### Worked example with films that contain cadmium: electron affinity, ionisation energy and band gap

Here we look at 10 films that contain cadmium. For each one, the table gives the electron affinity, ionisation energy and band gap as calculated with HSE06@PBE using GPAW 26.7.0. As a preparation step, all crystal structures were relaxed with PBEsol.

```
crystal	crystal structure	film	electron affinity (eV)	ionisation energy (eV)	band gap (eV)
BaCdPF(100)	P4/nmm	4.3 Å	2.6	4.11	1.53
Cd2PI(11-20)	P3m1	4.3 Å	3.1	6.16	3.04
SrZnCdAs2(11-20)	P3m1	4.3 Å	3.0	4.70	1.67
Cd3Se2S(010)	Imm2	19.1 Å	4.5	6.33	1.85
CdHgS2(11-20)	R3m	6.2 Å	4.1	6.30	2.16
ZnCdSeS(11-20)	P3m1	6.0 Å	3.6	6.55	3.00
Cd2HgSe2S(100)	Imm2	8.5 Å	4.3	6.21	1.89
CdPbSe2(100)	Pmn2_1	6.1 Å	4.0	5.31	1.33
Zn2CdTe3(100)	I-4m2	6.6 Å	3.4	5.61	2.17
Mg2CdO3(010)	Immm	8.9 Å	2.8	6.15	3.31
```

The largest electron affinity belongs to Cd3Se2S(010), at 4.5 eV. At the other end sits BaCdPF(100), whose electron affinity of 2.6 eV is the smallest in the table. Next, compare electron affinity and ionisation energy. In this table, a larger electron affinity usually goes along with a higher ionisation energy. Exceptions do occur, such as Cd2HgSe2S(100) compared with ZnCdSeS(11-20). With 4.3 eV against 3.6 eV, Cd2HgSe2S(100) has the larger electron affinity, but its ionisation energy (6.21 eV) is lower than that of ZnCdSeS(11-20) (6.55 eV). Here is another way to group the data. Taking only the 4 crystals that contain sulfur, the mean electron affinity is 4.1 eV. All the others give 3.1 eV.